I calculated the density and mean nearest-neighbour distance of 15 crystals of space group R3m with PBE+D3(BJ) in GPAW 26.7.0 and list the results in the table below.

```
crystal	density (g/cm³)	mean nearest-neighbour distance (Å)
CaMgPI	3.58	2.80
Nb3SnS8	4.63	2.48
GaAuSeS	6.63	2.38
SnTeS	6.15	2.83
ZnCdTe2	5.55	2.67
Pt2TeS	11.72	2.47
CaMgPBr	3.06	2.73
NbTeS	6.38	2.57
CaMgPCl	2.41	2.68
AlGaAsP	3.87	2.39
GaTlSeS	6.28	2.54
BaCO3	4.32	1.59
Ga2Te2S	5.99	2.63
TaTe2	9.51	2.78
MgSiN2	3.08	1.79
```

Sorting the crystals by mean nearest-neighbour distance reveals no clear pattern in the density. Nb3SnS8 and Pt2TeS have nearly the same mean nearest-neighbour distance (2.48 Å and 2.47 Å) but clearly different densities (4.63 g/cm³ and 11.72 g/cm³). The mean nearest-neighbour distance ranges from 1.59 Å for BaCO3 to 2.83 Å for SnTeS.